9 crystals that contain boron were calculated with SevenNet-0 in SevenNet. The table gives their elastic constant C33 and volume per atom. Mean atomic mass needs no calculation. The formula fixes it.

```
crystal    structure  C33 (GPa)  mean atomic mass (u)  volume per atom (Å³)
FeB2          P6/mmm      229.1                 25.82                   7.2
CrB2          P6/mmm      349.1                 24.54                   7.7
AlB3As2N2       P3m1      324.9                 29.66                  11.1
AlBPN           P3m1      212.9                 20.69                  11.6
Nb4BCO2        P-3m1      459.8                 53.31                  11.8
AlBAsN          P3m1      292.6                 31.68                  12.6
AlBSbN          P3m1      146.0                 43.39                  14.0
Ag6Si2B        P-62m      106.0                 79.36                  16.7
Al2GaBSb4       P3m1      100.8                 77.69                  26.8
```

Crystals with a higher elastic constant C33 mostly have a smaller volume per atom. Compare Nb4BCO2 with FeB2: elastic constant C33 459.8 GPa and 229.1 GPa, volume per atom 11.8 Å³ and 7.2 Å³. Here the higher elastic constant C33 comes with the larger volume per atom. Replacing one element by its heavier group neighbours gives no steady trend in elastic constant C33: AlBPN 212.9 GPa, AlBAsN 292.6 GPa, AlBSbN 146.0 GPa. The elastic constant C33 ranges from 100.8 GPa for Al2GaBSb4 to 459.8 GPa for Nb4BCO2.